The effective electron mass and minimum direct gap of 7 crystals of three elements follow. They were calculated with GPAW, using revPBE. The atomic positions and cells were relaxed with PBE before this step.

```
crystal	structure	electron mass (mₑ)	minimum direct gap (eV)
MgHfO3	C2/m	0.43	4.07
TiGeO3	cubic perovskite	0.29	2.17
HgSO4	F-43m	0.81	1.61
Zr3HfS8	I-42m	0.28	1.11
Pb6TeSe5	P3m1	0.23	0.93
Zr3HfS8	P-4m2	0.20	0.84
MgHgS2	R3m	0.12	0.80
```

MgHfO3 has the largest minimum direct gap in the table, 4.07 eV. MgHgS2 has the smallest minimum direct gap, 0.80 eV. In most cases a larger effective electron mass goes with a larger minimum direct gap. This is a tendency, not a law. Not every pair fits. For HgSO4 the effective electron mass is 0.81 mₑ and the minimum direct gap is 1.61 eV. For MgHfO3 they are 0.43 mₑ and 4.07 eV. The minimum direct gap of HgSO4 is smaller, although its effective electron mass is larger.